### Table of band gap and density: crystals of three elements

Below are the band gap and density of 9 crystals of three elements, as calculated using r2SCAN+D3(BJ) in the unnamed code.

```json
[
  {"crystal": "Zr2Se3S (P2_1)", "band gap (eV)": 0.7, "density (g/cm³)": 5.617},
  {"crystal": "LaSbO4 (Pbcn)", "band gap (eV)": 3.9, "density (g/cm³)": 6.004},
  {"crystal": "AuBiCl4 (Cmmm)", "band gap (eV)": 1.2, "density (g/cm³)": 5.305},
  {"crystal": "Zn3CdS4 (P-43m)", "band gap (eV)": 2.4, "density (g/cm³)": 4.401},
  {"crystal": "Ge3As2P (C2/m)", "band gap (eV)": 0.7, "density (g/cm³)": 4.862},
  {"crystal": "ZrSnTe4 (P-3m1)", "band gap (eV)": 0.0, "density (g/cm³)": 6.251},
  {"crystal": "NiPt2Se6 (R-3)", "band gap (eV)": 0.0, "density (g/cm³)": 8.603},
  {"crystal": "Mg4TeS3 (Pm)", "band gap (eV)": 2.7, "density (g/cm³)": 2.705},
  {"crystal": "Bi2TeSe2 (R3m)", "band gap (eV)": 0.6, "density (g/cm³)": 7.569}
]
```

A higher density tends to go with a smaller band gap, although not in every case. LaSbO4 and Ge3As2P are an exception: the density of LaSbO4 is higher (6.004 g/cm³ against 4.862 g/cm³), but its band gap of 3.9 eV is larger than that of Ge3As2P (0.7 eV). Averaged over the 3 crystals that contain selenium, the density is 7.263 g/cm³. For the others the mean is 4.921 g/cm³. The density ranges from 2.705 g/cm³ for Mg4TeS3 to 8.603 g/cm³ for NiPt2Se6.